## Computed density of states near the Fermi level and Fermi velocity of crystals of space group R-3m that contain palladium

This file holds density of states near the Fermi level and Fermi velocity for 6 crystals of space group R-3m that contain palladium. The values come from LDA calculations run in FLEUR. Structure relaxation was done with PBE prior to the calculations listed here. The mean atomic mass is not a calculated result. It follows from the formula.

| crystal | mean atomic mass (u) | DOS within 0.2 eV of the Fermi level (states/eV per atom) | mean Fermi velocity (×10⁵ m/s) |
|---|---|---|---|
| PdPt | 150.75 | 1.961 | 3.3 |
| Ni3Pd | 70.62 | 1.792 | 2.4 |
| NiPd | 82.56 | 1.761 | 2.7 |
| CoPd | 82.68 | 1.215 | 3.3 |
| FePd | 81.13 | 0.934 | 3.6 |
| MnPd | 80.68 | 0.812 | 4.3 |

- In most cases, the Fermi velocity is lower where the density of states near the Fermi level is higher. This is a tendency, not a rule.
- One exception is PdPt. It has a higher density of states near the Fermi level than NiPd (1.961 states/eV per atom against 1.761 states/eV per atom), but its Fermi velocity is higher (3.3 ×10⁵ m/s against 2.7 ×10⁵ m/s).
- The highest Fermi velocity belongs to MnPd (4.3 ×10⁵ m/s). The lowest Fermi velocity belongs to Ni3Pd (2.4 ×10⁵ m/s).